For 9 crystals of space group I4/mmm, the densities of states near the Fermi level were calculated with WC using Quantum ESPRESSO. The values are given below. Prior to these calculations, the geometries were relaxed using another method, PBEsol. The column with the mean atomic mass is derived from the formula, not from the calculated results.

| crystal | mean atomic mass (u) | DOS within 0.2 eV of the Fermi level (states/eV per atom) |
|---|---|---|
| ScAg2 | 87 | 0.39 |
| Ti2NbN3 | 38 | 0.42 |
| Sr2RhO4 | 49 | 0.44 |
| HfNi2Si2 | 70 | 0.51 |
| AgBi2 | 175 | 0.52 |
| BaFe2As2 | 80 | 0.63 |
| CaReBiSb | 139 | 0.70 |
| Li2Sc | 20 | 0.93 |
| Ni | 59 | 1.38 |

Of all entries, Ni has the highest density of states near the Fermi level, at 1.38 states/eV per atom, while ScAg2 has the lowest density of states near the Fermi level, at 0.39 states/eV per atom. No consistent tendency linking mean atomic mass to density of states near the Fermi level can be made out from these data.